The refractive index at 589 nm with excitons and energy of the first bright exciton given below were computed for 18 crystals of three elements at the G0W0+BSE level, with VASP used for all runs. Structural relaxation was done separately with r2SCAN, and the relaxed structures were used as input.

```
crystal,structure,"refractive index at 589 nm, with excitons",first bright exciton (eV)
CdTiO3,R3c,2.396,3.936
ScAl3N4,P3m1,2.261,3.983
TiZnO3,R-3,2.236,4.885
SbNO,Cc,2.233,2.672
WSnO5,C2,2.222,3.933
MgV2O6,C2/m,2.067,2.938
CaWO4,I4_1/a,2.030,4.979
ZrSiO4,I4_1/amd,1.987,6.798
CaMoO4,I4_1/a,1.975,4.606
Ca2MgO3,P-3m1,1.870,6.342
BaCN2,R-3m,1.831,4.953
BaWO4,I4_1/a,1.828,5.250
Ti3GeO8,P-4m2,1.731,4.820
LiAlO2,I4_1/amd,1.717,8.925
TiGeO4,F-43m,1.646,5.261
BaTiF6,R-3m,1.610,6.291
TiGe3O8,P-4m2,1.580,5.641
Li2ZrF6,P-31m,1.521,8.514
```

A higher energy of the first bright exciton mostly goes together with a lower refractive index at 589 nm with excitons in this table. An exception is found for ZrSiO4 and Ti3GeO8: ZrSiO4 has the higher energy of the first bright exciton of the two (6.798 eV against 4.820 eV), yet its refractive index at 589 nm with excitons is higher (1.987 against 1.731). The lowest refractive index at 589 nm with excitons is obtained for Li2ZrF6 (1.521) and the highest refractive index at 589 nm with excitons for CdTiO3 (2.396).